Calculated band gaps for crystals that contain gallium

The table lists the band gaps of 17 crystals that contain gallium, calculated with WC in GPAW 26.7.0. We relax all structures with r2SCAN before these calculations. Unlike the other columns, the mean atomic mass follows from the formula rather than from the calculations. As a rule, WC underestimates band gaps relative to measurement.

\begin{tabular}{lrrr}
\hline
crystal & structure & band gap (eV) & mean atomic mass (u) \\
\hline
GaAlN2 & P-4m2 & 2.862 & 31.18 \\
AlGaIn2O6 & P-6m2 & 1.823 & 42.23 \\
GaB2SbP2 & P3m1 & 0.309 & 45.84 \\
GaInO3 & C2/m & 1.380 & 46.51 \\
AlGaInP3 & Cm & 1.424 & 50.74 \\
Ga2AsN & Cm & 0.000 & 57.09 \\
Ga5As2P3 & C2 & 1.224 & 59.14 \\
GaAlAs2 & P-4m2 & 1.005 & 61.64 \\
Ga2In2AsP3 & Pm & 0.206 & 67.12 \\
Al3GaSb3As & Pm & 0.463 & 73.86 \\
Ga3InAs4 & P3m1 & 0.000 & 77.96 \\
Al2GaIn5Sb2As6 & Pm & 0.000 & 86.93 \\
GaBiTeS2 & Imm2 & 0.919 & 94.08 \\
GaSb & P6/mmm & 0.000 & 95.74 \\
AlGaInSb3 & Cm & 0.177 & 96.13 \\
Ga5InSb6 & P3m1 & 0.000 & 99.50 \\
GaIn4Sb3As2 & Cm & 0.000 & 104.41 \\
\hline
\end{tabular}

The 7 crystals that contain antimony have a mean band gap of 0.136 eV, the others 1.084 eV. The band gap and the mean atomic mass mostly move in opposite directions across the table. Compare GaBiTeS2 and Ga2AsN. The band gap of GaBiTeS2 is larger, 0.919 eV against 0.000 eV, yet its mean atomic mass of 94.08 u is higher than the 57.09 u of Ga2AsN.